Below are 9 crystals that contain selenium with their density, mean nearest-neighbour distance and formation energy, as calculated in VASP with r2SCAN. The mean atomic mass in the table comes straight from the formula, not from the calculations.

\begin{tabular}{lrrrrr}
\hline
crystal & structure & density (g/cm³) & mean nearest-neighbour distance (Å) & formation energy (eV/atom) & mean atomic mass (u) \\
\hline
Zr3HfSe7S & C2 & 5.4 & 2.6067 & -1.466 & 86.42 \\
Mg3Cd3SeS5 & P3m1 & 3.7 & 2.4970 & -1.199 & 54.12 \\
Mg2Zn3CdTe2Se4 & Cm & 4.8 & 2.5358 & -0.921 & 77.35 \\
NaBiSe2 & R-3m & 6.0 & 2.9757 & -0.856 & 97.48 \\
Cd4Te2SeS & Pmm2 & 5.5 & 2.6642 & -0.642 & 101.98 \\
Ta2Nb4Se15 & Cm & 5.6 & 2.5204 & -0.612 & 91.34 \\
Pd2Sb2TeSe & P2\_1 & 8.0 & 2.6757 & -0.405 & 110.49 \\
Cd3Hg3Te5Se & P3m1 & 6.7 & 2.7997 & -0.386 & 138.00 \\
InBi3Te5Se & Cm & 7.0 & 2.9730 & -0.310 & 145.87 \\
\hline
\end{tabular}

Pd2Sb2TeSe comes out with the highest density, at 8.0 g/cm³, while Mg3Cd3SeS5 has the lowest density, at 3.7 g/cm³. On the whole, the density and the mean atomic mass go up together: a higher density tends to come with a higher mean atomic mass. NaBiSe2 and Cd4Te2SeS do not follow this. The density of NaBiSe2 is higher (6.0 g/cm³ versus 5.5 g/cm³), but its mean atomic mass of 97.48 u is lower than the 101.98 u of Cd4Te2SeS. The volume per atom explains this one. It is 31.0 Å³ for Cd4Te2SeS and 26.8 Å³ for NaBiSe2, and that difference outweighs the heavier atoms of Cd4Te2SeS, so Cd4Te2SeS ends up less dense. Crystals that contain sulfur (3 of them) have a mean density of 4.9 g/cm³, compared with 6.3 g/cm³ for the others.